Using PBEsol as implemented in VASP 6.6.1, we computed the c-axis thermal expansion coefficient at 300 K and minimum optical phonon frequency of 7 crystals that contain nitrogen. The table below summarizes these values.

| crystal | structure | c-axis thermal expansion coefficient at 300 K (×10⁻⁶/K) | min. optical phonon at Γ (cm⁻¹) |
|---|---|---|---|
| Sr2IN | R-3m | 17 | 66 |
| InN | wurtzite | 4 | 84 |
| Sc3GaN4 | I4/mmm | 9 | 93 |
| ScAlIn2N4 | R-3m | 9 | 94 |
| InBPN | R3m | 3 | 140 |
| HfTaCN | P4/mmm | 6 | 147 |
| GaBPN | P3m1 | 3 | 156 |

In general, the minimum optical phonon frequency is lower where the c-axis thermal expansion coefficient at 300 K is larger, although the trend is not strict. The trend does not hold for ScAlIn2N4 and InN. Although the c-axis thermal expansion coefficient at 300 K of ScAlIn2N4, 9 ×10⁻⁶/K, is larger than that of InN, 4 ×10⁻⁶/K, its minimum optical phonon frequency is higher, at 94 cm⁻¹ against 84 cm⁻¹. Of all the entries, GaBPN reaches the highest minimum optical phonon frequency, 156 cm⁻¹, whereas Sr2IN shows the lowest, 66 cm⁻¹. Some of these crystals exist only on paper, and calculations of this kind cannot show whether all of them can be made.